## Calculated shear modulus, minimum optical phonon frequency and maximum zone-centre phonon frequency without LO shift for crystals of three elements

The workflow computed shear modulus, minimum optical phonon frequency and maximum zone-centre phonon frequency without LO shift for 9 crystals of three elements. It used PET-MAD-S 1.6 as the method and UPET as the program. The results are collected in the following table.

| crystal | shear modulus (GPa) | min. optical phonon at Γ (cm⁻¹) | max. phonon at Γ, no LO shift (cm⁻¹) |
|---|---|---|---|
| GeSn2Pb3 (P3m1) | 15.52 | 22.33 | 179.7 |
| CuAgSn8 (C222) | 9.67 | 27.10 | 149.1 |
| PdPtTe4 (P2_1/c) | 11.94 | 41.58 | 150.6 |
| Pt5SnPb (P4/mmm) | 41.28 | 58.65 | 170.0 |
| Cd2NF (R-3m) | 26.66 | 60.26 | 417.6 |
| Si7SnC8 (P3m1) | 155.69 | 78.13 | 923.1 |
| Ta2Nb3P5 (P-6m2) | 112.70 | 78.64 | 405.1 |
| Hf2SeS (Imm2) | 81.26 | 109.95 | 296.0 |
| GaB4N5 (R3m) | 241.08 | 147.75 | 1247.1 |

The minimum optical phonon frequency is highest for GaB4N5 (147.75 cm⁻¹) and lowest for GeSn2Pb3 (22.33 cm⁻¹). Sorting by minimum optical phonon frequency gives a rough picture of the shear modulus. Crystals with a higher minimum optical phonon frequency mostly also have a higher shear modulus.

The tendency does not hold for every pair. For Hf2SeS, the minimum optical phonon frequency is higher than for Si7SnC8 (109.95 cm⁻¹ and 78.13 cm⁻¹), but the shear modulus is lower (81.26 GPa and 155.69 GPa). The 4 crystals that contain tin have a mean minimum optical phonon frequency of 46.55 cm⁻¹. The other crystals have a mean minimum optical phonon frequency of 87.64 cm⁻¹.